**Calculated mean nearest-neighbour distance and surface energy for films that contain iron**

Listed below are 9 films that contain iron with their mean nearest-neighbour distance and surface energy. All values were calculated with PET-OMat-S in UPET 0.3.1.

```
crystal            crystal structure    film  mean nearest-neighbour distance (Å)  surface energy (J/m²)
Ti4CrFe2Ni(11-20)                R3m  10.6 Å                                 2.48                    2.1
FeNi2(001)                    I4/mmm  21.2 Å                                 2.48                    2.3
ZnFeCo2(110)                  P4/mmm   4.0 Å                                 2.41                    1.9
AlFe6AsN2(100)                 I-42m  10.4 Å                                 1.97                    1.6
LiFeN(11-20)                  P6_3mc   7.3 Å                                 1.86                    1.3
FeB4(001)                       Pnnm   6.0 Å                                 1.74                    2.5
V2AlFe3(110)                  P4/mmm   8.0 Å                                 2.38                    2.4
CaFe2As2(101)                 I4/mmm  11.2 Å                                 2.46                    1.0
FeRu2Si(110)                 Heusler   6.3 Å                                 2.50                    2.1
```

The mean nearest-neighbour distance is largest for FeRu2Si(110) (2.50 Å) and smallest for FeB4(001) (1.74 Å). When the crystals are compared by surface energy and by mean nearest-neighbour distance, no clear connection between the two is found.